Films that contain tellurium: calculated band gap and electron affinity

The table lists band gap and electron affinity for 9 films that contain tellurium. All values were calculated with WC in Quantum ESPRESSO 7.5. Before these calculations, the structures had been relaxed with PBE.

| crystal | crystal structure | film | band gap (eV) | electron affinity (eV) |
|---|---|---|---|---|
| PtTe2(10-10) | CdI2 type | 3.5 Å | 0.409 | 4.45 |
| Bi2Sb2Te3Se3(010) | Cm | 8.4 Å | 1.077 | 4.14 |
| Al4TeSeC2(11-20) | – | 7 Å, Se at the surface | 0.900 | 4.07 |
| Al2TeC(11-20) | – | 7 Å, Te at the surface | 0.781 | 3.94 |
| MgCd2Te3(11-20) | P3m1 | 9.3 Å | 1.663 | 3.87 |
| Cd2HgTe3(100) | I-4m2 | 4.7 Å | 1.480 | 3.84 |
| SnPbTeS(010) | Cm | 4.4 Å | 1.265 | 3.48 |
| CdPbTeSe(11-20) | R3m | 6.5 Å | 1.574 | 3.41 |
| MgTe(10-10) | wurtzite | 4.0 Å | 2.845 | 3.01 |

Crystals with a larger band gap mostly have a smaller electron affinity. Bi2Sb2Te3Se3(010) and Al2TeC(11-20) go against the tendency. The band gap is larger for Bi2Sb2Te3Se3(010), at 1.077 eV against 0.781 eV. Its electron affinity is still larger, at 4.14 eV against 3.94 eV. Of all entries, PtTe2(10-10) has the largest electron affinity (4.45 eV). MgTe(10-10) has the smallest (3.01 eV).